The table below lists the outward shift of the neighbours and defect formation energy of 13 point defects in crystals that contain gallium, all calculated with SevenNet-l3i5 in SevenNet.

```
crystal       crystal structure                                             defect  mean outward shift of neighbours (Å)  defect formation energy (eV)
ScAl2GaO6                    R3         Al vacancy (site 1 of 2), cell of 39 atoms                                  0.17                         10.98
Al2Ga3Sb3As2               Imm2                Sb-on-As antisite, cell of 30 atoms                                  0.12                          0.45
AlGaAsP                    Pmm2                 As-on-P antisite, cell of 32 atoms                                  0.08                          0.21
Ga5As4P                     R3m   P-on-Ga antisite (site 5 of 5), cell of 30 atoms                                  0.03                          1.68
ZnGaAgSe3                    Cm                Zn-on-Ga antisite, cell of 36 atoms                                  0.01                          0.29
AlGaO3                       Cm         O vacancy (next to 3 Al), cell of 29 atoms                                 -0.07                          7.00
AlGa3Sb3As                  R3m  Al-on-Sb antisite (site 2 of 3), cell of 32 atoms                                 -0.08                          0.62
GaMo4S8                   F-43m          S vacancy (3-fold site), cell of 25 atoms                                 -0.12                          2.12
AlGa2SbAs2                 Imm2        Ga vacancy (next to 4 As), cell of 29 atoms                                 -0.20                          1.91
GaAl3As4                  P-43m                       Al vacancy, cell of 31 atoms                                 -0.23                          2.42
Al5GaAs6                   Pmm2         Al vacancy (site 1 of 3), cell of 23 atoms                                 -0.24                          2.61
GaCuHg2Te4                  I-4                       Te vacancy, cell of 31 atoms                                 -0.31                          1.62
Al2GaIn3Sb6                P3m1         In vacancy (site 1 of 3), cell of 35 atoms                                 -0.38                          0.96
```

Comparing the defect formation energy with the outward shift of the neighbours across the table reveals no systematic trend. At the upper end of the range of outward shift of the neighbours lies the Al vacancy in ScAl2GaO6 with 0.17 Å, and at the lower end the In vacancy in Al2GaIn3Sb6 with -0.38 Å.

Defect energies are for neutral defects, with atoms exchanged with the pure elements.